We ran PBE+SOC in Elk on 10 crystals of the Cu3Au type. What came out is the Fermi velocity and density of states near the Fermi level you see in the table. The geometries here were relaxed with PBE first. These calculations used them as they were. Don't count the mean atomic mass as a result. It comes from the formula alone.

```
crystal  mean atomic mass (u)  mean Fermi velocity (×10⁵ m/s)  DOS within 0.2 eV of the Fermi level (states/eV per atom)
Ag3Hg                  131.05                          11.424                                                      0.288
Ag3Au                  130.15                          10.281                                                      0.275
ScIn3                   97.35                           6.307                                                      0.498
ZnAg3                   97.25                          11.666                                                      0.279
MgAg3                   86.98                          11.936                                                      0.298
NbZn3                   72.26                           5.340                                                      0.359
ScGa3                   63.53                           6.928                                                      0.420
MnZn3                   62.77                           4.391                                                      0.541
VZn3                    61.77                           3.595                                                      0.500
ScAl3                   31.48                           7.301                                                      0.330
```

Now compare the density of states near the Fermi level with the Fermi velocity. A higher density of states near the Fermi level mostly comes with a lower Fermi velocity. Here's an exception. The density of states near the Fermi level of MgAg3, 0.298 states/eV per atom, is higher than the 0.275 states/eV per atom of Ag3Au. Even so, the Fermi velocity of MgAg3 is higher: 11.936 ×10⁵ m/s, where Ag3Au has 10.281 ×10⁵ m/s.

Average the Fermi velocity over the 4 crystals that contain silver. You get 11.327 ×10⁵ m/s. Over the rest, 5.644 ×10⁵ m/s. Take ScAl3 7.301 ×10⁵ m/s, ScGa3 6.928 ×10⁵ m/s, ScIn3 6.307 ×10⁵ m/s. One element swaps for the next one down the group. The Fermi velocity falls each time. Which crystal has the highest Fermi velocity? That's MgAg3, at 11.936 ×10⁵ m/s. The lowest belongs to VZn3, at 3.595 ×10⁵ m/s.